Volume per atom and density of crystals of space group P1 that contain nitrogen

The table holds calculated volume per atom and density. It covers 16 crystals of space group P1 that contain nitrogen. The calculations used PBE in VASP 6.6.1. The mean atomic mass is not a calculated result. It follows from the formula.

| crystal | mean atomic mass (u) | volume per atom (Å³) | density (g/cm³) |
|---|---|---|---|
| La6N | 121 | 31.95 | 6.29 |
| MgSnN | 52 | 18.88 | 4.60 |
| Mg5SnN2 | 34 | 17.69 | 3.15 |
| Si3N | 25 | 14.41 | 2.83 |
| AlGa3N2 | 44 | 14.24 | 5.13 |
| ZrZn6In3N5O5 | 49 | 14.02 | 5.79 |
| Ta2N | 125 | 13.58 | 15.32 |
| Si4BN3 | 21 | 13.20 | 2.60 |
| Si2N | 23 | 13.10 | 2.96 |
| Al3Ga5In2Tl2N12 | 52 | 13.06 | 6.55 |
| Al3Si2N3 | 22 | 12.56 | 2.96 |
| GaN | 42 | 12.41 | 5.60 |
| Al7C6N7 | 18 | 11.44 | 2.61 |
| Al8N7 | 21 | 11.30 | 3.08 |
| Si3N4 | 20 | 10.71 | 3.11 |
| C3N | 13 | 7.57 | 2.74 |

The volume per atom ranges from 7.57 Å³ for C3N to 31.95 Å³ for La6N. There is a positive tendency. Where the volume per atom is larger, the mean atomic mass is mostly higher too. Not every pair fits. For Si3N the volume per atom is 14.41 Å³ and the mean atomic mass is 25 u. For Al3Ga5In2Tl2N12 they are 13.06 Å³ and 52 u. The mean atomic mass of Si3N is lower, although its volume per atom is larger. Mg5SnN2 is also an exception. Its volume per atom is larger than that of Ta2N, 17.69 Å³ against 13.58 Å³. Yet its mean atomic mass is lower: 34 u against 125 u.